### Point defects in crystals that contain lead compared by distance to the site's neighbours and change in volume per atom

This table covers 12 point defects in crystals that contain lead. The distance to the site's neighbours and change in volume per atom shown for each were calculated with PBE, with the unnamed plane-wave code as the code.

```
crystal      crystal structure                                             defect  mean distance to neighbours (Å)  change in volume (%)
NbPb2                   P6_222                                           16.7% Mo                            3.152                 −0.68
Ge3PbTe2SeS                 Pm                         As-doped, cell of 32 atoms                            2.916                 −0.52
TaPbS2                P6_3/mmc                                           12.5% Ga                            2.908                 −1.29
Si4Ge5Pb                 I-4m2                          C-doped, cell of 50 atoms                            2.020                 −2.72
SnPbSeS                    R3m                         Ga-doped, cell of 28 atoms                            3.011                 −2.73
SrAg4PbO4                   C2                         Cl-doped, cell of 30 atoms                            2.593                  5.76
CdSnPb4Te6               P-3m1                         Ag-doped, cell of 36 atoms                            3.106                 −1.92
Pb4SeS3                   Cmmm  12.5% Al, +1.5% biaxial strain in the (001) plane                            2.807                 −0.91
SiGe2Pb                    R3m                          P-doped, cell of 28 atoms                            2.560                  0.04
Pb6Te2SeS3                P2/m                         Ag-doped, cell of 24 atoms                            3.113                 −1.41
SnPbTeS                    R3m                                             25% Cl                            3.224                 −0.81
PbSbClO2                  Cmcm                         Cu-doped, cell of 30 atoms                            1.976                 −0.94
```

Comparing the distance to the site's neighbours with the change in volume per atom across the table shows no clear pattern. The distance to the site's neighbours barely differs between Cl-doped SrAg4PbO4 (2.593 Å) and P-doped SiGe2Pb (2.560 Å), yet the change in volume per atom is 5.76 % for the first and 0.04 % for the second. Among the 4 crystals that contain tellurium, the mean distance to the site's neighbours comes to 3.090 Å. The other crystals reach a mean of 2.628 Å.